# Crystals of space group P-3m1 that contain selenium compared by elastic constant C44, elastic constant C33, transverse speed of sound and density

This entry covers 9 crystals of space group P-3m1 that contain selenium. Their elastic constant C44, elastic constant C33, transverse speed of sound and density were calculated with SevenNet-0, using SevenNet.

```
crystal     C44 (GPa)  C33 (GPa)  transverse speed of sound (km/s)  density (g/cm³)
ScGaAu2Se4       2.54     212.82                             1.285            6.527
Mg3SeO2         61.86     203.18                             3.676            3.906
Ca3SeO2         47.81     121.83                             3.246            3.584
KLiNb2Se4       22.18     105.55                             2.251            5.446
CaCu2Se2         5.74      98.23                             1.550            5.416
Ba3SeO2         30.00      87.14                             2.043            5.479
Cd2SnSe3        26.01      84.86                             1.849            6.399
SnPb2Se3        32.25      53.55                             1.592            7.267
Sn3TeSe2        35.33      53.29                             1.765            6.049
```

The highest density here is 7.267 g/cm³, for SnPb2Se3. The lowest is 3.584 g/cm³, for Ca3SeO2. Crystals with a higher transverse speed of sound mostly have a lower density. The tendency has exceptions. Compare Cd2SnSe3 with CaCu2Se2. The transverse speed of sound of Cd2SnSe3 is higher, at 1.849 km/s versus 1.550 km/s. Its density, at 6.399 g/cm³ versus 5.416 g/cm³, is higher all the same.